# Calculated maximum shift of a host atom and defect formation energy for point defects in crystals that contain nitrogen

Below are the maximum shift of a host atom and defect formation energy of 9 point defects in crystals that contain nitrogen. Each value was computed with PET-OMat-S in UPET.

\begin{tabular}{lrrrr}
\hline
crystal & crystal structure & defect & max. shift of a host atom (Å) & defect formation energy (eV) \\
\hline
Zr3N4 & Fd-3m & Cu interstitial, cell of 29 atoms & 1.263 & 2.29 \\
YSc2InN4 & Pmm2 & Ne interstitial, +2\% biaxial strain in the (001) plane, cell of 33 atoms & 0.456 & 5.14 \\
InN & rock salt & In-on-N antisite, cell of 32 atoms & 0.231 & 6.22 \\
YScN2 & P3m1 & Li interstitial, cell of 37 atoms & 0.254 & 1.52 \\
Al2GaN3 & P-3m1 & N vacancy (next to 3 Al and 3 Ga), cell of 23 atoms & 0.067 & 3.37 \\
GaAlN2 & Cm & H interstitial, −1\% biaxial strain in the (11-20) plane, cell of 33 atoms & 0.174 & 2.24 \\
In8As5N3 & I-4m2 & N vacancy (site 1 of 2), cell of 31 atoms & 0.165 & 0.21 \\
HfTi2N3 & P-3m1 & Ti vacancy, cell of 23 atoms & 0.092 & 3.03 \\
AlIn2N3 & P3m1 & N vacancy (site 4 of 6), cell of 35 atoms & 0.172 & 1.58 \\
\hline
\end{tabular}

The Cu interstitial in Zr3N4 has the largest maximum shift of a host atom in the table (1.263 Å). The smallest maximum shift of a host atom is found for the N vacancy in Al2GaN3 (0.067 Å). Knowing the maximum shift of a host atom of a crystal in this table does not allow a useful estimate of its defect formation energy. Energies of the defects refer to the neutral state and to exchange of atoms with the pure elements.